# Crystals of space group P6_3/mmc that contain arsenic, calculated volume per atom and density

This table gives 16 crystals of space group P6_3/mmc that contain arsenic with their volume per atom and density, calculated in VASP with PBEsol. The mean atomic mass is fixed by the formula and is not a result of the runs.

\begin{tabular}{lrrr}
\hline
crystal & volume per atom (Å³) & mean atomic mass (u) & density (g/cm³) \\
\hline
Ag3As & 18.15 & 100 & 9.114 \\
CePdAs & 20.52 & 107 & 8.673 \\
BaAuAs & 26.51 & 136 & 8.543 \\
EuAgAs & 22.26 & 112 & 8.325 \\
CaAuAs & 21.82 & 104 & 7.914 \\
BaAgAs & 26.70 & 107 & 6.635 \\
SrPdAs & 23.15 & 90 & 6.430 \\
CsAsO2 & 16.45 & 60 & 6.054 \\
Ba2Mn2As2O & 23.39 & 79 & 5.582 \\
AsTe & 30.70 & 101 & 5.477 \\
CaCuAs & 19.38 & 60 & 5.099 \\
KCuAs & 24.36 & 59 & 4.035 \\
KSnAs & 32.72 & 78 & 3.938 \\
K2AgAs & 28.09 & 65 & 3.857 \\
Rb3As & 41.84 & 83 & 3.288 \\
K2NaAs & 31.86 & 44 & 2.295 \\
\hline
\end{tabular}

On the whole, mean atomic mass follows density: the higher the density, the higher the mean atomic mass, with exceptions. CsAsO2 and Rb3As go against this: CsAsO2 has the higher density (6.054 g/cm³ against 3.288 g/cm³) but the lower mean atomic mass (60 u against 83 u). Rb3As is less dense than CsAsO2 despite its heavier atoms. They take up more room: 41.84 Å³ per atom against 16.45 Å³. Ag3As and BaAgAs give another counterexample. The density of Ag3As, 9.114 g/cm³, is higher than the 6.635 g/cm³ of BaAgAs, while the mean atomic mass of Ag3As, 100 u, is lower than the 107 u of BaAgAs. BaAgAs has the heavier atoms but is less dense than Ag3As, because its atoms take up more room (26.70 Å³ per atom against 18.15 Å³). The highest density belongs to Ag3As (9.114 g/cm³), the lowest density to K2NaAs (2.295 g/cm³).